Computed work function and density of states near the Fermi level for a set of films that contain silicon

Using VASP 6.6.1, we computed the work function and density of states near the Fermi level of 11 films that contain silicon at the vdW-DF-cx level. The results are listed in the table. The geometries underlying these results were relaxed with PBEsol in a preceding step.

| crystal | crystal structure | film | work function (eV) | DOS within 0.2 eV of the Fermi level (states/eV per atom) |
|---|---|---|---|---|
| LaSi(010) | Pnma | 7.9 Å | 3.04 | 0.77 |
| FeMoSi2(100) | P2_1 | 9.3 Å | 4.03 | 0.86 |
| TiMoSi2(100) | P2_1/m | 9.7 Å | 4.08 | 0.70 |
| TaSi2(0001) | P6_222 | 8.7 Å | 4.34 | 0.77 |
| Ti2Si3Ge(100) | C2 | 4.2 Å | 4.36 | 0.66 |
| MoSi2(001) | I4/mmm | 7.8 Å | 4.57 | 0.47 |
| NiSi(001) | Pnma | 8.3 Å | 4.59 | 0.50 |
| CoPtSi2(010) | – | 12 Å, Pt at the surface | 4.87 | 0.31 |
| Co2PtIrSi4(010) | – | 12 Å, Ir at the surface | 5.04 | 0.35 |
| NiRuSi4(101) | – | 13 Å, Si at the surface | 5.11 | 0.33 |
| CoSi2(111) | fluorite | 6.1 Å | 5.27 | 0.55 |

With a work function of 5.27 eV, CoSi2(111) stands at the upper end of the range, while LaSi(010), at 3.04 eV, marks the lower end. For the majority of entries, a crystal whose work function is larger than that of another has a lower density of states near the Fermi level. For CoSi2(111) and CoPtSi2(010) the trend is reversed: CoSi2(111) has the larger work function of the two (5.27 eV against 4.87 eV), while its density of states near the Fermi level is higher (0.55 states/eV per atom against 0.31 states/eV per atom).